### Calculated mean nearest-neighbour distance, density and formation energy of crystals of space group R32

Consider the 10 crystals of space group R32 in the table below, whose mean nearest-neighbour distance, density and formation energy have been obtained from MACE-MPA-0+D3(BJ) calculations run in MACE.

| crystal | mean nearest-neighbour distance (Å) | density (g/cm³) | formation energy (eV/atom) |
|---|---|---|---|
| SrHfAl2O6 | 1.9609 | 6.724 | −3.26 |
| YAlSe3 | 2.6183 | 4.877 | −1.28 |
| MgSnO3 | 2.0470 | 5.567 | −2.34 |
| RbLiTa2O6 | 2.1095 | 7.316 | −2.77 |
| YGaO3 | 2.0769 | 5.600 | −2.80 |
| Mg3Zn3Se4O2 | 2.2538 | 4.463 | −1.00 |
| BaSc2HfO6 | 2.0650 | 6.313 | −3.40 |
| YSc3B4O12 | 1.5339 | 3.501 | −3.24 |
| LuInO3 | 2.1580 | 8.455 | −2.84 |
| Y2TiPbO6 | 2.0482 | 5.939 | −2.85 |

There is a general tendency for the mean nearest-neighbour distance to be larger in crystals whose formation energy is higher, even if not every pair follows it. A case that runs against it is MgSnO3, whose formation energy of −2.34 eV/atom exceeds the −2.84 eV/atom of LuInO3, while its mean nearest-neighbour distance of 2.0470 Å is smaller than the value for LuInO3, 2.1580 Å. Likewise, YSc3B4O12 has a higher formation energy than BaSc2HfO6 (−3.24 eV/atom versus −3.40 eV/atom), but its mean nearest-neighbour distance is smaller, with 1.5339 Å for YSc3B4O12 compared with 2.0650 Å for BaSc2HfO6.